### Values of formation energy and minimum optical phonon frequency in crystals that contain arsenic

The table covers 11 crystals that contain arsenic. Their formation energy and minimum optical phonon frequency were obtained from calculations with LAK in VASP. The column for mean atomic mass is derived from the formula alone.

| crystal | structure | formation energy (eV/atom) | min. optical phonon at Γ (cm⁻¹) | mean atomic mass (u) |
|---|---|---|---|---|
| InAs | wurtzite | -0.448 | 13.6 | 94.9 |
| In3As2P | I-4m2 | -0.455 | -128.3 | 87.5 |
| GaAs | wurtzite | -0.474 | 113.1 | 72.3 |
| Al3Sb2As | P3m1 | -0.314 | 53.4 | 66.6 |
| Ca3SbAs | Pmm2 | -1.001 | 78.2 | 63.4 |
| Al2SbAs | P-4m2 | -0.371 | 94.0 | 62.7 |
| Al4SbAs3 | Pmm2 | -0.472 | 77.2 | 56.8 |
| Al2InAsP2 | P3m1 | -0.567 | 82.4 | 50.9 |
| Al4As3P | Pmm2 | -0.625 | 100.9 | 45.5 |
| Al3As2P | I-4m2 | -0.636 | 114.9 | 43.6 |
| BAs | wurtzite | -0.078 | 147.4 | 42.9 |

The highest minimum optical phonon frequency belongs to BAs and the lowest minimum optical phonon frequency to In3As2P. Minimum optical phonon frequency and mean atomic mass mostly move in opposite directions in this set. GaAs and Al4SbAs3 do not follow this: GaAs has the higher minimum optical phonon frequency (113.1 cm⁻¹ against 77.2 cm⁻¹), but its mean atomic mass is higher (72.3 u against 56.8 u). Of the entries, 3 contain indium. Their mean minimum optical phonon frequency is -10.8 cm⁻¹, compared with 97.4 cm⁻¹ for the remainder.

Negative entries in the phonon table denote imaginary frequencies. They indicate that the structure is not stable in this form.